# Results for oxygen interstitials in crystals that contain copper: defect formation energy and maximum shift of a host atom

The table below lists the defect formation energy and maximum shift of a host atom of 9 oxygen interstitials in crystals that contain copper. All values were calculated with SevenNet-l3i5 in SevenNet.

```
crystal      crystal structure                            defect  defect formation energy (eV)  max. shift of a host atom (Å)
La2CuIr4Si3              P-4m2  O interstitial, cell of 31 atoms                        -1.683                          0.980
CuS2                      Pa-3  O interstitial, cell of 25 atoms                        -0.344                          0.489
MgCu2              cubic Laves  O interstitial, cell of 25 atoms                        -1.790                          0.299
Cu6SnO8                  Fm-3m  O interstitial, cell of 31 atoms                         0.734                          0.240
Al6Cu                     C2/m  O interstitial, cell of 29 atoms                        -3.361                          0.220
Al4Cu                   I4/mmm  O interstitial, cell of 26 atoms                        -3.231                          0.218
Ba2CuHgO4               P4/mmm  O interstitial, cell of 33 atoms                         0.412                          0.216
CsCu4S3                 P4/mmm  O interstitial, cell of 33 atoms                        -0.758                          0.215
Cu                    P6_3/mmc  O interstitial, cell of 37 atoms                         0.225                          0.168
```

- At the upper end of the defect formation energy values is the O interstitial in Cu6SnO8, with 0.734 eV. At the lower end is the O interstitial in Al6Cu, with -3.361 eV.
- Knowing the maximum shift of a host atom of a crystal in this table says little about its defect formation energy.
- Although the O interstitial in Al4Cu and the O interstitial in Ba2CuHgO4 share almost the same maximum shift of a host atom (0.218 Å against 0.216 Å), the defect formation energy of the O interstitial in Al4Cu is -3.231 eV and that of the O interstitial in Ba2CuHgO4 is 0.412 eV.

For these defects, which are neutral, the energies are based on exchanging atoms with the pure elements.